For 8 point defects in crystals that contain silicon the table gives distance to the site's neighbours and density of states near the Fermi level. The numbers were calculated with r2SCAN, run in VASP.

```
crystal      crystal structure                      defect  mean distance to neighbours (Å)  DOS within 0.4 eV of the Fermi level (states/eV per atom)
FeSi                 CsCl type  Sn-doped, cell of 32 atoms                           2.4669                                                       0.53
TaSiC2                    P3m1   V-doped, cell of 36 atoms                           1.9923                                                       0.39
ZrTiSi2Ge2                  P2                      25% Hf                           2.8405                                                       0.32
NbSi2C3                   P3m1   P-doped, cell of 24 atoms                           2.2500                                                       0.28
NiSi                      Pmmn                      25% Al                           2.3999                                                       0.20
Pt2Ir2Si3Ge                 Pm                    16.7% As                           2.6349                                                       0.18
Si2GeSn                   P3m1                    11.1% Mg                           2.5658                                                       0.11
Si3GeSnC3                   Pm                     16.7% B                           2.0072                                                       0.06
```

Looking at distance to the site's neighbours, the range runs from 1.9923 Å for V-doped TaSiC2 up to 2.8405 Å for ZrTiSi2Ge2 with 25% Hf. In this table, density of states near the Fermi level and distance to the site's neighbours show no clear relation.